Calculated values (PBEsol, Quantum ESPRESSO) of the mean nearest-neighbour distance, surface energy and work function are tabulated for 8 films with (001) faces.

| crystal | crystal structure | film | mean nearest-neighbour distance (Å) | surface energy (J/m²) | work function (eV) |
|---|---|---|---|---|---|
| TiRuGe(001) | P4/nmm | 6.1 Å | 2.5819 | 1.1 | 3.8 |
| ScBi(001) | rock salt | 9.0 Å | 2.9149 | 0.6 | 4.1 |
| Fe4Co(001) | I4/mmm | 21.1 Å | 2.4194 | 3.1 | 4.0 |
| TiNiGe(001) | Pnma | 3.5 Å | 2.3959 | 2.3 | 3.9 |
| Pb(001) | fcc | 12.3 Å | 3.4216 | 0.4 | 3.8 |
| MnAs(001) | Pnma | 11.9 Å | 2.3566 | 1.6 | 4.8 |
| CoNi(001) | Pmmn | 12.8 Å | 2.3868 | 3.5 | 4.4 |
| MoO2(001) | P4_2/mnm | 5.4 Å | 1.8926 | 1.4 | 4.3 |

The mean nearest-neighbour distance of TiNiGe(001) (2.3959 Å) is close to that of MnAs(001) (2.3566 Å). Their work functions, 3.9 eV and 4.8 eV, differ clearly. As a rule, the work function falls as the mean nearest-neighbour distance rises in this table. Against the tendency, the work function of ScBi(001) is larger than that of TiNiGe(001) (4.1 eV against 3.9 eV), although ScBi(001) has the larger mean nearest-neighbour distance (2.9149 Å against 2.3959 Å).